Calculated values of the longitudinal speed of sound, transverse speed of sound and minimum optical phonon frequency are given below for 10 crystals of three elements. They were obtained with MACE-MPA-0, using MACE.

\begin{tabular}{lrrrr}
\hline
crystal & structure & longitudinal speed of sound (km/s) & transverse speed of sound (km/s) & min. optical phonon at Γ (cm⁻¹) \\
\hline
LaNbC2 & P4/mmm & 6.4 & 3.6 & -277.5 \\
Ti5SnN8 & R-3m & 8.0 & 4.0 & -103.2 \\
Ag3Au3Sn2 & P-6m2 & 2.7 & 1.0 & 28.6 \\
ZnCoTe2 & R-3m & 3.5 & 1.8 & 59.3 \\
TiOsAs & P31m & 5.2 & 2.6 & 61.6 \\
Hf2SiN4 & Imma & 6.1 & 3.2 & 69.0 \\
NaGaSi & P4/nmm & 4.1 & 2.3 & 81.0 \\
Zr2Ta3C5 & R-3m & 7.4 & 4.3 & 83.2 \\
MnCrS2 & Imm2 & 4.3 & 2.5 & 87.2 \\
MoAsP & Cmc2\_1 & 6.2 & 3.6 & 124.1 \\
\hline
\end{tabular}

Among the crystals listed, MoAsP has the highest minimum optical phonon frequency, at 124.1 cm⁻¹, whereas the lowest minimum optical phonon frequency, -277.5 cm⁻¹, belongs to LaNbC2. For these crystals, knowledge of the transverse speed of sound gives no clear indication of the minimum optical phonon frequency.

Imaginary frequencies are given in the table with a negative sign. Their presence shows that the structure, as given, is not stable.